Crystals of three elements: density of states near the Fermi level and volume per atom

Listed are 9 crystals of three elements with their density of states near the Fermi level and volume per atom, as calculated with r2SCAN in VASP. The mean atomic mass is not a calculated result but follows from the formula.

| crystal | structure | mean atomic mass (u) | DOS within 0.2 eV of the Fermi level (states/eV per atom) | volume per atom (Å³) |
|---|---|---|---|---|
| Na2LiF6 | P321 | 18.55 | 1.693 | 11.051 |
| Ta3CN2 | Amm2 | 97.15 | 0.209 | 11.671 |
| CeCO | C2/m | 56.04 | 1.504 | 14.844 |
| Nb6CoCu | Pm-3 | 84.99 | 0.857 | 16.345 |
| CaPd2Si2 | I4/mmm | 61.82 | 0.491 | 17.398 |
| Sc2TlP3 | P-6m2 | 64.54 | 0.273 | 20.622 |
| InCuSn | P3m1 | 99.03 | 0.313 | 21.205 |
| GePb4C3 | Amm2 | 117.18 | 0.167 | 21.935 |
| La2Hg3Pt3 | Amm2 | 183.10 | 0.481 | 23.091 |

Where the density of states near the Fermi level is higher, the mean atomic mass is mostly lower. The trend does not hold for La2Hg3Pt3 and Ta3CN2. With 0.481 states/eV per atom against 0.209 states/eV per atom, the density of states near the Fermi level of La2Hg3Pt3 is higher, while its mean atomic mass, 183.10 u against 97.15 u, is higher. Of the crystals listed, Na2LiF6 has the highest density of states near the Fermi level (1.693 states/eV per atom) and GePb4C3 the lowest density of states near the Fermi level (0.167 states/eV per atom).